# A table of electron affinity, band gap and ionisation energy for films that contain gallium

The table lists the electron affinity, band gap and ionisation energy of 16 films that contain gallium, calculated with PBE+D3(BJ) in SIESTA. The calculations used crystal structures that had been relaxed beforehand with PBEsol.

| crystal | crystal structure | film | electron affinity (eV) | band gap (eV) | ionisation energy (eV) |
|---|---|---|---|---|---|
| Ga2InP3(11-20) | P3m1 | 5.9 Å | 4.7 | 0.489 | 5.188 |
| GaSb(10-10) | wurtzite | 11.2 Å | 3.8 | 0.512 | 4.338 |
| Al4Ga2Bi3Sb3(11-20) | – | 9 Å, Bi at the surface | 3.6 | 0.537 | 4.106 |
| GaN(11-20) | R-3m | 9.4 Å | 3.6 | 0.590 | 4.209 |
| Al2GaSb3(11-20) | – | 9 Å, Sb at the surface | 3.9 | 0.698 | 4.597 |
| GaInN2(11-20) | P3m1 | 8.4 Å | 4.4 | 0.839 | 5.257 |
| GaAlN2(110) | P4/mmm | 16.6 Å | 3.5 | 0.854 | 4.311 |
| AlGa2As3(010) | Cm | 18.1 Å | 4.0 | 0.958 | 4.911 |
| GaInSb2(11-20) | P3m1 | 8.9 Å | 3.6 | 1.029 | 4.628 |
| GaInO3(10-10) | P6_3/mmc | 11.5 Å | 4.8 | 1.048 | 5.872 |
| GaAlAs2(11-20) | P3m1 | 16.0 Å | 3.8 | 1.195 | 5.031 |
| GaIn4AsP4(010) | Cm | 8.2 Å | 3.8 | 1.288 | 5.053 |
| Al2Ga3Sb2As3(11-20) | R3m | 4.1 Å | 3.5 | 1.585 | 5.072 |
| Ga2AsP(11-20) | P3m1 | 7.8 Å | 3.7 | 1.621 | 5.279 |
| Al2GaAs3(100) | I-4m2 | 4.0 Å | 3.5 | 1.841 | 5.355 |
| ZnGa2S4(101) | I-42m | 18.6 Å | 4.0 | 2.048 | 6.066 |

As a tendency, the band gap increases with the ionisation energy, so crystals with a higher ionisation energy mostly show a larger band gap. Compared with GaAlN2(110), Ga2InP3(11-20) has a higher ionisation energy (5.188 eV against 4.311 eV) but a smaller band gap (0.489 eV against 0.854 eV), which runs against the trend. Although GaInN2(11-20) and Ga2AsP(11-20) are close in ionisation energy (5.257 eV against 5.279 eV), their band gaps are clearly apart: 0.839 eV for GaInN2(11-20) and 1.621 eV for Ga2AsP(11-20). The highest ionisation energy belongs to ZnGa2S4(101), at 6.066 eV, while Al4Ga2Bi3Sb3(11-20) has the lowest, at 4.106 eV. The 5 crystals that contain antimony have a mean ionisation energy of 4.548 eV, while the others have one of 5.139 eV.